Below are 11 films with (100) faces. For each one the ionisation energy, electron affinity and band gap were calculated with PBEsol, using CP2K. The crystal structures were relaxed beforehand with r2SCAN.

| crystal | crystal structure | film | ionisation energy (eV) | electron affinity (eV) | band gap (eV) |
|---|---|---|---|---|---|
| Au4IN(100) | I-4m2 | 7.2 Å | 4.5 | 3.825 | 0.7 |
| KLaTiO4(100) | P4/nmm | 7.6 Å | 4.6 | 1.593 | 3.0 |
| Hf2N2O(100) | C2/m | 11.1 Å | 4.8 | 2.976 | 1.8 |
| GaInAs2(100) | Pmn2_1 | 16.5 Å | 4.9 | 4.280 | 0.6 |
| Li2CN2(100) | I4/mmm | 5.5 Å | 4.9 | 1.453 | 3.5 |
| Ga2AsN(100) | Pmn2_1 | 7.1 Å | 5.2 | 3.907 | 1.2 |
| Cs2PdI6(100) | I4/mmm | 4.6 Å | 5.6 | 4.707 | 0.9 |
| BaClF(100) | P4/nmm | 6.5 Å | 5.8 | 1.139 | 4.6 |
| Ba2SnPbO6(100) | I4/m | 8.9 Å | 6.0 | 5.678 | 0.3 |
| HfO2(100) | rutile | 12.0 Å | 7.7 | 3.631 | 4.1 |
| MgTaNbO6(100) | P-42_1m | 9.5 Å | 8.0 | 5.200 | 2.8 |

As a rule, the electron affinity is smaller in the crystals whose band gap is larger. The rule is not strict. The trend has exceptions. One is MgTaNbO6(100). Its band gap is 2.8 eV, above the 0.7 eV of Au4IN(100). But its electron affinity, 5.200 eV, is larger than the 3.825 eV of Au4IN(100). Ba2SnPbO6(100) has the largest electron affinity in the table, 5.678 eV. The smallest electron affinity belongs to BaClF(100), with 1.139 eV.